My calculations with PBEsol in VASP gave the density and volume per atom of the 6 crystals of space group Pn-3m that contain tin shown in the table. The column with the mean atomic mass only depends on the formula, so it is not a calculated result.

```
crystal,density (g/cm³),volume per atom (Å³),mean atomic mass (u)
Ni3Cu2PdSn2,9.9,13.50,80.9
Sn3P2,5.0,27.62,83.6
Sn3As2,5.6,29.97,101.2
Sn3Sb2,5.7,35.15,119.9
CuAg2Au3Sn2,12.8,17.94,138.5
Sn3Bi2,6.9,37.38,154.8
```

Of all the crystals in the table, Sn3Bi2 has the largest volume per atom (37.38 Å³) and Ni3Cu2PdSn2 the smallest (13.50 Å³). In general I found that a larger volume per atom goes together with a higher mean atomic mass, but not in every case. For Sn3As2 and CuAg2Au3Sn2, the relation is reversed. The volume per atom of Sn3As2 is larger (29.97 Å³ against 17.94 Å³), but its mean atomic mass is lower (101.2 u against 138.5 u). For Sn3P2 27.62 Å³, Sn3As2 29.97 Å³, Sn3Sb2 35.15 Å³, Sn3Bi2 37.38 Å³, where only one element changes down a group, I found that the volume per atom goes up with each step.